We ran r2SCAN+D3(BJ) calculations in VASP for 10 crystals of two elements, and the table gives their density and formation energy.

| crystal | density (g/cm³) | formation energy (eV/atom) |
|---|---|---|
| LuS (rock salt) | 9.103 | -2.234 |
| SnO2 (CdI2 type) | 6.281 | -1.714 |
| MoN (P6_3mc) | 9.147 | -0.599 |
| SbS2 (C2/m) | 4.328 | -0.326 |
| In2Te5 (Cmc2_1) | 5.857 | -0.309 |
| GeP (R3m) | 3.971 | -0.009 |
| GaTe (zinc blende) | 4.756 | 0.005 |
| Ge11Sn (P3m1) | 5.382 | 0.027 |
| C5Br4 (P2_1/c) | 3.290 | 0.108 |
| CS2 (Pnma) | 1.637 | 0.180 |

There is a tendency for the density to be lower in crystals whose formation energy is higher. Ge11Sn and SbS2 go against this. The formation energy is 0.027 eV/atom for Ge11Sn and -0.326 eV/atom for SbS2, while the density is 5.382 g/cm³ for Ge11Sn and 4.328 g/cm³ for SbS2, so Ge11Sn has the higher density despite its higher formation energy. The formation energy ranges from -2.234 eV/atom for LuS up to 0.180 eV/atom for CS2.